For 7 crystals that contain indium, we calculated the volume per atom, effective hole mass and formation energy with PBE, using Quantum ESPRESSO, and collect the results in the following table.

\begin{tabular}{lrrrr}
\hline
crystal & structure & volume per atom (Å³) & hole mass (mₑ) & formation energy (eV/atom) \\
\hline
Al3InAs4 & P-43m & 24.9 & 0.19 & -0.415 \\
Na2InAgH4O4 & I-42m & 12.5 & 0.25 & -0.925 \\
GaInCdSe4 & I-4 & 28.2 & 0.30 & -0.601 \\
Y2InN3 & I4/mmm & 14.3 & 0.37 & -1.040 \\
YScInN3 & P-3m1 & 13.1 & 0.43 & -1.079 \\
Sc2InBN4 & P2/m & 13.3 & 0.62 & -0.825 \\
Al2GaInO6 & P-3m1 & 10.5 & 1.53 & -2.274 \\
\hline
\end{tabular}

Of all entries, GaInCdSe4 shows the largest volume per atom, at 28.2 Å³, while Al2GaInO6 shows the smallest volume per atom, at 10.5 Å³. In most cases, a larger volume per atom goes together with a higher formation energy. A comparison of GaInCdSe4 with Al3InAs4 runs against this tendency: GaInCdSe4 has a larger volume per atom (28.2 Å³ against 24.9 Å³), and yet its formation energy, -0.601 eV/atom, is lower than the -0.415 eV/atom of Al3InAs4.